### Calculated mean nearest-neighbour distance and density for crystals of three elements

This table holds the calculated mean nearest-neighbour distance and density of 13 crystals of three elements. The calculations were done in CP2K at the optB88-vdW level.

```
crystal          structure  mean nearest-neighbour distance (Å)  density (g/cm³)
ZrTiGe2               Pmmn                                 2.68              6.5
Ga4BiSb3             P-43m                                 2.72              5.7
TiSeS           I2_12_12_1                                 2.33              3.3
Sn2TeSe               R-3m                                 3.14              5.9
YAl2Si2              P-3m1                                 2.60              3.3
GaInO3                 R3c                                 2.00              6.7
SrCd2Sb2             P-3m1                                 3.04              5.8
TaSiC2                 R3m                                 1.97              7.8
YPtSb         half-Heusler                                 2.88              9.2
CsSnI3    cubic perovskite                                 3.41              4.2
KBrF4               I4/mcm                                 2.08              3.1
Ta3Nb2C5              Immm                                 2.23             11.7
GaInN2                P3m1                                 2.03              6.3
```

Looking at the density column, the values range from 3.1 g/cm³ for KBrF4 up to 11.7 g/cm³ for Ta3Nb2C5. The density does not follow the mean nearest-neighbour distance in any clear way in this set.